Here are 17 crystals that contain manganese. For each one we give the volume per atom and density, calculated with SevenNet-0 in SevenNet.

| crystal | volume per atom (Å³) | density (g/cm³) |
|---|---|---|
| BaMnSb2 (I4/mmm) | 31.06 | 5.8 |
| TiMn2 (P6_3/mmc) | 12.68 | 6.9 |
| NaMnAsO4 (Pnma) | 13.40 | 3.8 |
| MnFeB8 (P2/m) | 7.21 | 4.5 |
| Mn3Si (Pm-3n) | 11.03 | 7.3 |
| MnCu2GeTe4 (I-42m) | 28.36 | 5.6 |
| MnFe2Ni2Pt3 (Pmm2) | 13.26 | 13.6 |
| TiMn4Al8 (I4/mmm) | 14.22 | 4.3 |
| MnAlNi2 (Heusler) | 12.08 | 6.8 |
| MnCo2Sb (Heusler) | 13.56 | 9.0 |
| LiMn2InO4 (Pmm2) | 11.29 | 5.4 |
| NbMn2 (P6_3/mmc) | 13.25 | 8.5 |
| Mn6GaSnC2 (P4/mmm) | 11.57 | 7.8 |
| MnNi (R-3m) | 10.86 | 8.7 |
| Mn3Ga2Fe3 (Amm2) | 12.01 | 8.2 |
| MnHO2 (Pmn2_1) | 8.89 | 4.1 |
| BaMnIrAs2 (I-4m2) | 21.88 | 8.1 |

Of all crystals here, MnFe2Ni2Pt3 has the highest density: 13.6 g/cm³. NaMnAsO4 has the lowest density: 3.8 g/cm³. There is no clear link between the density and the volume per atom here. Density is the mean atomic mass divided by the volume per atom. With mass in u and volume in Å³, multiply by 1.6605 to get g/cm³. The mean density is 9.7 g/cm³ for the 3 crystals that contain nickel. It is 6.4 g/cm³ for all the others.

One caution: whether all of these crystals can actually be made is not something these calculations show. Some exist only on paper.